Table of elastic constant C11, density of states near the Fermi level, volume per atom and net spin moment per atom for crystals with the Heusler structure that contain tin

This table collects calculated values of elastic constant C11, density of states near the Fermi level, volume per atom and net spin moment per atom for 9 crystals with the Heusler structure that contain tin. The calculations used PBEsol as implemented in VASP.

```
crystal  C11 (GPa)  DOS within 0.2 eV of the Fermi level (states/eV per atom)  volume per atom (Å³)  net moment per atom (μB)
MnNi2Sn        176                                                       0.65                13.249                     0.985
FeOs2Sn        337                                                       0.91                14.798                     0.971
MnRu2Sn        312                                                       0.75                14.545                     0.768
VCo2Sn         248                                                       1.19                13.068                     0.735
MnCoSn2         91                                                       1.48                15.702                     0.681
CoRu2Sn        280                                                       1.62                14.265                     0.672
ZrCo2Sn        262                                                       0.33                14.911                     0.499
TiCo2Sn        264                                                       0.43                13.525                     0.496
VFe2Sn         211                                                       1.06                12.844                     0.221
```

In these data, the elastic constant C11 and the volume per atom appear unrelated.